Distance to the site's neighbours, substitution energy and change in volume per atom of lithium-doped crystals

Entries: 20 lithium-doped crystals. For each, distance to the site's neighbours, substitution energy and change in volume per atom as calculated with MACE-MPA-0 (MACE).

```
crystal     crystal structure                      defect  mean distance to neighbours (Å)  substitution energy (eV)  change in volume (%)
Sc                        hcp  Li-doped, cell of 36 atoms                            3.255                      0.75                  −0.3
ZnAg6Si                  Pmm2  Li-doped, cell of 32 atoms                            2.837                     −0.82                  −0.1
MgCuSn           half-Heusler  Li-doped, cell of 24 atoms                            2.717                      0.08                  −0.6
Cu5Au2Pd               P4/mmm  Li-doped, cell of 32 atoms                            2.673                     −0.35                  −1.1
Al2CuPt2                 P3m1  Li-doped, cell of 30 atoms                            2.633                      1.12                  −0.5
ZnHgTeS                   R3m  Li-doped, cell of 28 atoms                            2.591                     −1.66                  −1.5
Al2Cu                  I4/mcm  Li-doped, cell of 24 atoms                            2.572                      0.54                   0.5
GaNi                CsCl type  Li-doped, cell of 32 atoms                            2.563                      0.17                   0.5
GaCo3                P6_3/mmc  Li-doped, cell of 24 atoms                            2.520                      1.02                  −0.3
Cu2ZnSnSe4              I-42m  Li-doped, cell of 40 atoms                            2.515                     −1.67                   0.5
CuAsS                    Pnma  Li-doped, cell of 24 atoms                            2.433                     −1.48                   0.9
ZnS                       R3m  Li-doped, cell of 30 atoms                            2.399                      0.06                   1.1
CdO                 rock salt  Li-doped, cell of 32 atoms                            2.385                     −0.72                  −1.5
Co2NiSi6                P-3m1  Li-doped, cell of 36 atoms                            2.347                      2.70                   0.1
InN                  wurtzite  Li-doped, cell of 36 atoms                            2.188                      0.60                  −0.8
Mg4ZrN4                 P-43m  Li-doped, cell of 36 atoms                            2.149                     −0.86                  −1.0
B                        R-3m  Li-doped, cell of 48 atoms                            2.088                      1.60                   0.1
CuO                  P4_2/mmc  Li-doped, cell of 32 atoms                            2.042                     −2.08                  −0.5
MgGaInO4                  R3m  Li-doped, cell of 28 atoms                            2.040                      2.70                  −0.3
Zn2Al3InO8                 Cm  Li-doped, cell of 28 atoms                            1.988                     −0.02                  −0.5
```

Substitution energy versus change in volume per atom: no discernible pattern. Mean substitution energy: 1.30 eV for the 3 crystals that contain gallium, −0.13 eV for the others.

Defect energies: neutral defects, atoms exchanged with the pure elements.